Values of volume per atom and density were calculated for 14 elemental crystals using BLYP in the unnamed code and are tabulated here.

| crystal | volume per atom (Å³) | density (g/cm³) |
|---|---|---|
| Ir (Pm-3m) | 17.9 | 17.8 |
| Ni (fcc) | 11.4 | 8.5 |
| Ni (bcc) | 11.5 | 8.4 |
| Cu (fcc) | 12.7 | 8.3 |
| Sn (Pm-3m) | 32.0 | 6.2 |
| V (bcc) | 13.9 | 6.1 |
| Ge (P4_32_12) | 23.6 | 5.1 |
| Cr (diamond) | 17.3 | 5.0 |
| In (diamond) | 42.8 | 4.5 |
| Ba (Pm-3m) | 67.5 | 3.4 |
| Sr (bcc) | 55.6 | 2.6 |
| Al (bcc) | 18.2 | 2.5 |
| Si (diamond) | 21.2 | 2.2 |
| Cs (I4_1/amd) | 125.2 | 1.8 |

At 125.2 Å³, the volume per atom of Cs is the largest in the set. The volume per atom of Ni (fcc), 11.4 Å³, is the smallest. In general, a higher density goes with a smaller volume per atom in this table. The tendency does not hold for Ir and Cu. Although Ir has a higher density (17.8 g/cm³ against 8.3 g/cm³), its volume per atom is larger (17.9 Å³ against 12.7 Å³). The higher density of Ir compared with Cu comes from heavier atoms, not tighter packing. The mean atomic mass is 192.2 u for Ir and 63.5 u for Cu, while the volume per atom of Ir is the larger. A further case concerns Sn and Cr. Here Sn has the higher density, 6.2 g/cm³ against 5.0 g/cm³ for Cr, and its volume per atom (32.0 Å³) is still larger than that of Cr (17.3 Å³). With a mean atomic mass of 118.7 u, the atoms of Sn are heavier than those of Cr, which average 52.0 u. This outweighs the larger volume per atom of Sn and makes it the denser crystal.